For 9 crystals of space group C2/m that contain oxygen, the lattice parameter c and minimum optical phonon frequency shown below come from calculations with PET-OMat-S+D3(BJ), run in UPET. Mean atomic mass comes straight from the formula rather than from the calculations.

| crystal | c (Å) | mean atomic mass (u) | min. optical phonon at Γ (cm⁻¹) |
|---|---|---|---|
| AgNbO3 | 6.4211 | 50 | -80 |
| Ga2O3 | 5.8506 | 37 | 109 |
| In2Si2O7 | 4.7263 | 36 | 103 |
| KNbO3 | 6.2696 | 36 | -38 |
| Y2Si2O7 | 4.7406 | 31 | 110 |
| Na2GaCoO4 | 5.0950 | 30 | 182 |
| Sc2Si2O7 | 4.7079 | 23 | 135 |
| Al2O3 | 5.6375 | 20 | 204 |
| MgZnH4O4 | 5.5213 | 16 | 142 |

Al2O3 tops the list for minimum optical phonon frequency with 204 cm⁻¹, while AgNbO3 comes last with -80 cm⁻¹. By and large, the higher the mean atomic mass, the lower the minimum optical phonon frequency. The tendency has exceptions, among them Ga2O3 and KNbO3. Although the mean atomic mass of Ga2O3 is higher, at 37 u against 36 u, its minimum optical phonon frequency is higher: 109 cm⁻¹ against -38 cm⁻¹.

Any negative entry among these phonon frequencies should be read as an imaginary frequency. Its presence tells us that the crystal, arranged this way, is not stable.